## Point defects in crystals that contain silicon and their calculated maximum shift of a host atom, defect formation energy, density of states near the Fermi level and outward shift of the neighbours

For 8 point defects in crystals that contain silicon, the following table gives the maximum shift of a host atom, defect formation energy, density of states near the Fermi level and outward shift of the neighbours as calculated with PBE in VASP.

| crystal | crystal structure | defect | max. shift of a host atom (Å) | defect formation energy (eV) | DOS within 0.4 eV of the Fermi level (states/eV per atom) | mean outward shift of neighbours (Å) |
|---|---|---|---|---|---|---|
| TaSiSnC | Pmm2 | Si-on-C antisite, cell of 32 atoms | 1.1 | -3.95 | 0.363 | 1.1 |
| Sc2Pt3Si2 | Pbam | Pt-on-Si antisite, cell of 28 atoms | 0.4 | 1.87 | 0.367 | 0.0 |
| BaHfFe2Si2 | P4mm | Fe vacancy, cell of 23 atoms | 0.3 | 1.41 | 0.789 | -0.1 |
| Ti2TaNbSi4 | Pmmm | Si-on-Nb antisite, cell of 32 atoms | 0.3 | 1.33 | 0.597 | 0.0 |
| ZrTa2Si6 | C222 | Zr vacancy, cell of 35 atoms | 0.2 | 3.92 | 0.292 | -0.1 |
| WMoSi2Ge2 | P4mm | Mo vacancy, cell of 23 atoms | 0.1 | 3.04 | 0.242 | 0.0 |
| MoSi2 | Fmmm | Si-on-Mo antisite, +0.75% biaxial strain in the (110) plane, cell of 27 atoms | 0.1 | 3.58 | 0.268 | 0.0 |
| W3MoSi8 | Cmmm | Mo-on-W antisite (site 1 of 2), cell of 36 atoms | 0.0 | -0.47 | 0.134 | 0.0 |

The Fe vacancy in BaHfFe2Si2 has the highest density of states near the Fermi level in the table, 0.789 states/eV per atom, and the Mo-on-W antisite in W3MoSi8 has the lowest, 0.134 states/eV per atom. Where the density of states near the Fermi level is higher, the maximum shift of a host atom is mostly larger too.

Compared with the Si-on-C antisite in TaSiSnC, the Fe vacancy in BaHfFe2Si2 has a higher density of states near the Fermi level, 0.789 states/eV per atom against 0.363 states/eV per atom, but a maximum shift of a host atom that is smaller, 0.3 Å against 1.1 Å. Although the Si-on-C antisite in TaSiSnC and the Pt-on-Si antisite in Sc2Pt3Si2 share almost the same density of states near the Fermi level (0.363 states/eV per atom and 0.367 states/eV per atom), their maximum shift of a host atom is clearly different, 1.1 Å and 0.4 Å. All defects here carry no charge. Their energies assume exchange of atoms with the pure elements.